# Crystals that contain calcium: cohesive energies

Here are calculated values for 17 crystals that contain calcium, covering cohesive energies, obtained with Hartree-Fock using VASP. The crystal structures were relaxed beforehand with r2SCAN. The mean atomic mass does not depend on the calculations at all, as it is fixed by the formula.

| crystal | structure | mean atomic mass (u) | cohesive energy (eV/atom) |
|---|---|---|---|
| CaF2 | fluorite | 26.0 | 4.196 |
| CaC2 | C2/m | 21.4 | 4.166 |
| CaC2 | P4_2/mnm | 21.4 | 4.165 |
| CaF2 | rutile | 26.0 | 4.153 |
| CaF2 | Pnnm | 26.0 | 4.152 |
| Ca2SiO4 | I4/mmm | 24.6 | 4.008 |
| CaF2 | P6_3/mmc | 26.0 | 3.952 |
| CaMgC4 | Cmmm | 18.7 | 3.929 |
| Ca2SiGeO6 | Fm-3m | 27.7 | 3.651 |
| Ca2MgO3 | P-3m1 | 25.4 | 3.567 |
| SrCa2O3 | Immm | 36.0 | 3.352 |
| Ca2CdO3 | P-3m1 | 40.1 | 2.971 |
| Ca2SiGeN4 | I-4 | 29.6 | 2.908 |
| CaZnO2 | P-4m2 | 34.4 | 2.780 |
| BaCaO4 | Cmmm | 40.2 | 2.290 |
| Cs2Ca2AsP | P4mm | 75.3 | 1.638 |
| Cs2Ca2SbAs | P4mm | 90.4 | 1.590 |

Crystals with a higher cohesive energy tend to have a lower mean atomic mass, though the trend is not strict. This does not hold for CaF2 (fluorite) and CaMgC4: the cohesive energy of CaF2 (fluorite) is higher (4.196 eV/atom compared with 3.929 eV/atom), but its mean atomic mass is higher, 26.0 u against 18.7 u. For the 4 crystals that contain fluorine, the mean cohesive energy is 4.113 eV/atom. The rest of the table averages 3.155 eV/atom.